# Young's modulus, mean nearest-neighbour distance, maximum zone-centre phonon frequency without LO shift and bulk modulus computed for crystals of space group Cmmm

We calculated the Young's modulus, mean nearest-neighbour distance, maximum zone-centre phonon frequency without LO shift and bulk modulus of 9 crystals of space group Cmmm with SevenNet-0, using SevenNet. The results are listed below.

| crystal | Young's modulus (GPa) | mean nearest-neighbour distance (Å) | max. phonon at Γ, no LO shift (cm⁻¹) | bulk modulus (GPa) |
|---|---|---|---|---|
| HfGe2SnO8 | 266.3 | 1.951 | 778.81 | 199 |
| YSc7N8 | 264.8 | 2.246 | 674.88 | 196 |
| La3TiAl2O9 | 197.6 | 2.052 | 694.17 | 175 |
| Ta2IrRuO8 | 174.6 | 2.009 | 690.68 | 226 |
| HfNbO4 | 167.5 | 2.075 | 650.27 | 207 |
| Fe2PdPt | 155.1 | 2.690 | 166.37 | 129 |
| Fe5Ni | 127.3 | 2.447 | 271.03 | 82 |
| Nb2VW3 | 115.5 | 2.675 | 222.25 | 249 |
| NbTeO | 57.7 | 2.268 | 524.24 | 76 |

Crystals with a larger mean nearest-neighbour distance mostly have a lower maximum zone-centre phonon frequency without LO shift. YSc7N8 and HfNbO4 go against this tendency. YSc7N8 has the larger mean nearest-neighbour distance (2.246 Å against 2.075 Å), yet its maximum zone-centre phonon frequency without LO shift is higher: 674.88 cm⁻¹ against 650.27 cm⁻¹.

For the 5 entries that contain oxygen, the mean maximum zone-centre phonon frequency without LO shift comes to 667.63 cm⁻¹. The other entries average 333.63 cm⁻¹. Of all entries, HfGe2SnO8 has the highest maximum zone-centre phonon frequency without LO shift (778.81 cm⁻¹) and Fe2PdPt the lowest maximum zone-centre phonon frequency without LO shift (166.37 cm⁻¹).

Keep in mind that such calculations do not show whether a crystal can be made. Some of the crystals listed exist only on paper.